The table below collects the elastic constant C11, density, minimum optical phonon frequency and shear modulus of 16 crystals of space group I4/mmm, all of them calculated with PET-OMat-S in UPET.

```
crystal     C11 (GPa)  density (g/cm³)  min. optical phonon at Γ (cm⁻¹)  shear modulus (GPa)
Ta2NbMo2C5      537.4           10.722                            76.16               168.19
Hf2VC3          463.9           10.713                           134.40               171.44
ThRu2Ge2        242.8           10.399                            81.05                69.69
ThGa2Ru2        181.8           10.249                            73.63                29.02
W2MoSi6         374.4            8.550                           109.15               161.21
Zr7HfN8         489.4            7.987                           120.31               129.89
Zn2AlCo3        302.8            7.847                            97.69                82.89
CoPt2Si6        206.4            7.565                            65.52                24.80
Al2CoNi5        320.4            7.490                           131.60                77.57
TiAgGe          155.3            7.383                            49.77                44.77
EuMnSb2          57.4            7.063                           -31.88                24.88
TaAl3           211.8            6.795                           165.92                87.69
NbV4C5          522.5            6.174                           139.31               186.41
Al2Ru           277.4            6.125                           238.10               107.62
Y2Sc3N5         352.3            4.922                           118.38               130.82
TiH2            207.6            3.842                          1065.09                 9.29
```

A tendency can be seen between the two properties, in that a higher elastic constant C11 usually comes with a higher shear modulus. The tendency does not hold everywhere. Compared with TiAgGe, TiH2 has the higher elastic constant C11 (207.6 GPa against 155.3 GPa) but a shear modulus that is lower, 9.29 GPa against 44.77 GPa. Averaged over the 3 crystals that contain carbon, the elastic constant C11 comes to 507.9 GPa, compared with 260.0 GPa for the remainder. The highest elastic constant C11 in the table belongs to Ta2NbMo2C5 and the lowest to EuMnSb2, the two values being 537.4 GPa and 57.4 GPa.

In the table of phonon frequencies that follows, a negative entry stands for an imaginary frequency, and its presence indicates that the structure is not stable in the form considered here.